Films that contain arsenic: electron affinity, band gap and ionisation energy

The table lists electron affinity, band gap and ionisation energy for 7 films that contain arsenic, calculated at the revPBE level with PySCF 2.15.1. Geometries come from an earlier relaxation with PBE.

```
crystal            crystal structure                     film  electron affinity (eV)  band gap (eV)  ionisation energy (eV)
Al2GaSbAs2(010)                    –  12 Å, Sb at the surface                   3.818          0.671                    4.49
InAs(110)                zinc blende                   19.7 Å                   4.345          0.318                    4.66
Al2GaSb2As(11-20)               P3m1                    6.4 Å                   4.616          0.223                    4.84
Al2GaAs3(010)                      –  12 Å, As at the surface                   3.822          1.160                    4.98
AlInAsP(11-20)                  P3m1                   10.3 Å                   3.807          1.309                    5.12
Al2GaAs2P(010)                     –   12 Å, P at the surface                   4.075          1.144                    5.22
GaInAsN(11-20)                  P3m1                    3.8 Å                   3.495          1.753                    5.25
```

The electron affinity ranges from 3.495 eV for GaInAsN(11-20) to 4.616 eV for Al2GaSb2As(11-20). Crystals with a larger band gap mostly have a smaller electron affinity. Al2GaAs3(010) and Al2GaSbAs2(010) run against this trend. The band gap of Al2GaAs3(010) is larger (1.160 eV against 0.671 eV), but its electron affinity is larger (3.822 eV against 3.818 eV).